Density of states near the Fermi level, substitution energy and change in volume per atom of indium-doped crystals

In this example we look at 12 indium-doped crystals. For each of them the table gives the density of states near the Fermi level, substitution energy and change in volume per atom, all calculated with rev-vdW-DF2 using VASP.

```
crystal     crystal structure                                                               defect  DOS within 0.4 eV of the Fermi level (states/eV per atom)  substitution energy (eV)  change in volume (%)
NbWTe2S2                P-6m2                                           In-doped, cell of 24 atoms                                                      0.699                     3.286                  4.19
TiMoTe4                 P-6m2                                           In-doped, cell of 24 atoms                                                      0.702                     2.515                  3.57
TaMoTe2Se2               P3m1                                           In-doped, cell of 24 atoms                                                      0.684                     3.015                  3.07
HfTiSe2S2                P2/m                                           In-doped, cell of 24 atoms                                                      0.254                     3.180                  2.01
FeTe                     Cmme  In-doped, −2.4% biaxial strain in the (001) plane, cell of 32 atoms                                                      0.866                     1.507                  1.66
Ti2SnS6                 P-31m                                           In-doped, cell of 27 atoms                                                      0.326                     3.347                  1.61
TaPtSe4                 P-3m1                                           In-doped, cell of 24 atoms                                                      0.483                     0.524                  1.60
GeSe2               CdI2 type                                           In-doped, cell of 27 atoms                                                      0.388                    −0.165                  1.26
PtSeS                   P-3m1                                           In-doped, cell of 24 atoms                                                      0.233                     0.046                  0.92
HfWTe3S                  P3m1                                           In-doped, cell of 24 atoms                                                      0.347                     2.810                  0.92
TiPtS4                  P-3m1                                           In-doped, cell of 24 atoms                                                      0.223                     3.463                 −0.14
PtSnSe4                  P2/m                                           In-doped, cell of 24 atoms                                                      0.250                     0.074                 −2.02
```

- Of all the crystals listed, In-doped NbWTe2S2 has the largest change in volume per atom (4.19 %) and In-doped PtSnSe4 the smallest (−2.02 %).
- There is a clear trend between the density of states near the Fermi level and the change in volume per atom. On the whole, the crystals with a higher density of states near the Fermi level also show a larger change in volume per atom.
- An exception can be found in In-doped TaPtSe4 and In-doped HfTiSe2S2. With 0.483 states/eV per atom, In-doped TaPtSe4 has a higher density of states near the Fermi level than In-doped HfTiSe2S2 with 0.254 states/eV per atom, yet its change in volume per atom (1.60 %) is smaller than the change in volume per atom of In-doped HfTiSe2S2 (2.01 %).

The defects considered are neutral, and each energy is given for atoms that are exchanged with the pure elements.